### Results for crystals that contain iodine: effective hole mass, volume per atom and minimum direct gap

Computed values of the effective hole mass, volume per atom and minimum direct gap are given for 12 crystals that contain iodine. We used r2SCAN within the unnamed code.

```
crystal        structure  hole mass (mₑ)  volume per atom (Å³)  minimum direct gap (eV)
Cs2RbSn3I9         P-3m1            0.04                48.058                      0.4
Cs2GePbI6          Fm-3m            0.10                46.179                      1.2
Cs2Pb2I3Br3         Pmmm            0.16                46.455                      1.6
Cs2Pb2IBr2Cl3       Pmm2            0.21                40.734                      2.0
SnPI                  Cm            0.64                32.134                      0.6
FePI              Pmn2_1            0.65                18.252                      0.9
FeAsI             Pmn2_1            0.83                19.636                      0.9
SnAs2H5CI3          Amm2            0.84                27.956                      1.5
Rb2LiSbI6          Fm-3m            0.89                42.468                      2.4
TlCdI3              Cmcm            0.90                37.488                      2.6
Cs2LiSbI6          Fm-3m            1.00                43.305                      2.4
LiTl2SbI6          Fm-3m            1.19                40.804                      2.4
```

A larger effective hole mass usually goes with a larger minimum direct gap in this set. An exception appears for FeAsI and Cs2Pb2I3Br3. Their effective hole masses are 0.83 mₑ and 0.16 mₑ, so the effective hole mass of FeAsI is larger. Their minimum direct gaps are 0.9 eV and 1.6 eV, so the minimum direct gap of FeAsI is smaller.

The comparison of SnPI with Cs2GePbI6 gives another counterexample. For SnPI, the effective hole mass is 0.64 mₑ, and for Cs2GePbI6, it is 0.10 mₑ. Despite the larger effective hole mass, SnPI has a minimum direct gap of 0.6 eV, which is smaller than the 1.2 eV of Cs2GePbI6. For the 3 crystals that contain antimony, the minimum direct gap averages 2.4 eV. For the others, it averages 1.3 eV.